### Crystals of space group F222 that contain germanium: density, lattice parameter b and density of states near the Fermi level

For 6 crystals of space group F222 that contain germanium, I calculated density, lattice parameter b and density of states near the Fermi level with PBEsol in the unnamed plane-wave code, and the table collects them. Keep in mind that the mean atomic mass is simply worked out from the formula.

```
crystal  density (g/cm³)   b (Å)  DOS within 0.2 eV of the Fermi level (states/eV per atom)  mean atomic mass (u)
GeSn                 7.0  7.6171                                                      0.456                    96
TiVGe4               7.3  8.4164                                                      0.444                    65
TiNbGe4              7.6  8.5737                                                      0.340                    72
HfNbGe4              9.4  8.7026                                                      0.308                    94
TaNbGe4              9.8  8.7102                                                      0.396                    94
ZrNbGe4              7.9  8.7340                                                      0.314                    79
```

ZrNbGe4 has the largest lattice parameter b here (8.7340 Å), and GeSn the smallest (7.6171 Å). Crystals with a higher density mostly have a larger lattice parameter b as well, though not in every case. Compare HfNbGe4 with ZrNbGe4: HfNbGe4 has the higher density, 9.4 g/cm³ against 7.9 g/cm³, while its lattice parameter b of 8.7026 Å is smaller than the 8.7340 Å of ZrNbGe4. Going down the group in TiNbGe4 8.5737 Å, ZrNbGe4 8.7340 Å, HfNbGe4 8.7026 Å, the lattice parameter b doesn't change in one direction all the way.